**Volume per atom and formation energy of crystals of space group P3m1**

For 18 crystals of space group P3m1, the volume per atom and formation energy were calculated with PBE using CP2K 2026.2. The results are given in the table. Values of the mean atomic mass were obtained from the formula, not from the calculations.

```
crystal,volume per atom (Å³),mean atomic mass (u),formation energy (eV/atom)
Al2GaPt2,16.452,103,-0.8628
TaGeSnC,18.955,96,0.7447
Nb2CoCuSn2,17.462,91,0.0469
TaSiGe2,23.507,89,0.6270
Zn2Hg2SeS3,24.506,88,-0.4595
Zn2TeSe,26.878,84,-0.6274
ZrHfSO,14.846,79,-1.8503
In4AsP3,27.370,78,-0.2129
In4AsN3,19.067,72,0.1820
La2LuYO6,15.154,64,-3.3584
Si2GeSn,25.053,62,0.1635
LiYTeO,21.613,60,-1.8680
Si3Ge5,22.445,56,0.0273
Al2SbP3,24.085,45,-0.2084
Ti3Nb3Al2C4,13.143,44,-0.7368
HfTi2SnO8,27.220,43,-2.6170
CoNiRuSi6,13.775,43,-0.3171
Li18Si3Sn5,17.644,31,-0.2976
```

No clear relation between the volume per atom and the formation energy is apparent in this table. With volume per atom values of 26.878 Å³ and 27.220 Å³, Zn2TeSe and HfTi2SnO8 are nearly identical in this respect, yet their formation energy values, -0.6274 eV/atom and -2.6170 eV/atom, differ clearly.